We start from a table of 12 crystals of space group R-3m. For each one it gives the formation energy, density of states near the Fermi level, elastic constant C13 and elastic constant C11, as calculated with PBE in VASP 6.6.1.

```
crystal   formation energy (eV/atom)  DOS within 0.2 eV of the Fermi level (states/eV per atom)  C13 (GPa)  C11 (GPa)
TaMoSi2                        0.111                                                      0.911        155     229.65
TaAl                          -0.074                                                      0.634         68     255.54
Ti2Si                         -0.182                                                      0.536         88     113.71
AlP                           -0.347                                                      0.437         33     136.90
MgAl                           0.029                                                      0.415         37      81.57
HfTiH4                        -0.473                                                      0.384        106     173.52
GeSnN2                         0.584                                                      0.282         86     261.77
AgAu                          -0.045                                                      0.280         91     150.59
Hf5C2N3                       -1.512                                                      0.229        145     500.70
NbAlC2                        -0.094                                                      0.185        121     495.59
MgAl2As2                      -0.363                                                      0.056         33     113.43
InCu3O2                       -0.461                                                      0.050         39      64.68
```

As a rule, the elastic constant C13 and the elastic constant C11 rise together here, although the rule need not hold for every pair. A case that runs against it is HfTiH4, whose elastic constant C13 of 106 GPa exceeds the 86 GPa of GeSnN2, while its elastic constant C11 of 173.52 GPa is lower than the value for GeSnN2, 261.77 GPa. Of the crystals in the table, 5 contain aluminium. Their mean elastic constant C13 is 58 GPa, compared with 101 GPa for all the others.